Crystals of three elements: longitudinal speed of sound, maximum zone-centre phonon frequency without LO shift and minimum optical phonon frequency

This table summarizes calculated values of longitudinal speed of sound, maximum zone-centre phonon frequency without LO shift and minimum optical phonon frequency for 14 crystals of three elements. Each value comes from PET-OMat-S, as implemented in UPET.

| crystal | structure | longitudinal speed of sound (km/s) | max. phonon at Γ, no LO shift (cm⁻¹) | min. optical phonon at Γ (cm⁻¹) |
|---|---|---|---|---|
| NbMnB | P-62m | 7.90 | 545.18 | 189.78 |
| MnMoH | P3m1 | 5.70 | 924.33 | 152.51 |
| Fe3GeN | Cmcm | 5.19 | 580.36 | 108.98 |
| TaMoN | R3m | 5.28 | 587.67 | 107.43 |
| CaY2Ge2 | P4/mbm | 4.80 | 218.07 | 87.85 |
| Co5CuTe8 | F-43m | 3.83 | 234.07 | 83.08 |
| MnCoPt6 | P4/mmm | 4.11 | 196.91 | 73.17 |
| VZn2Au | P4/mmm | 4.13 | 228.14 | 64.17 |
| Cr5AlSi4 | P4/mmm | 5.74 | 321.09 | 63.46 |
| Ti3CrC2 | P6_3/mmc | 8.25 | 700.74 | 56.30 |
| SmLuTe2 | R-3m | 3.32 | 147.76 | 54.01 |
| SrTiO3 | cubic perovskite | 7.92 | 508.84 | −130.96 |
| Ge2SeS | P4/mmm | 4.81 | 136.30 | −140.42 |
| ScTiO3 | cubic perovskite | 8.03 | 664.25 | −210.46 |

The longitudinal speed of sound ranges from 3.32 km/s for SmLuTe2 to 8.25 km/s for Ti3CrC2. On the whole, the longitudinal speed of sound is higher where the maximum zone-centre phonon frequency without LO shift is higher, although the trend is not strict. Not every pair follows this pattern. Although Co5CuTe8 has a higher maximum zone-centre phonon frequency without LO shift than Ge2SeS, 234.07 cm⁻¹ versus 136.30 cm⁻¹, its longitudinal speed of sound of 3.83 km/s is lower than that of Ge2SeS, which is 4.81 km/s. MnMoH and SrTiO3 form one more exception. The maximum zone-centre phonon frequency without LO shift is higher for MnMoH (924.33 cm⁻¹) than for SrTiO3 (508.84 cm⁻¹), whereas the longitudinal speed of sound of MnMoH is lower, with 5.70 km/s against 7.92 km/s for SrTiO3. A negative entry in this table of phonon frequencies should be read as an imaginary frequency. Such a frequency indicates that the structure is not stable in this form.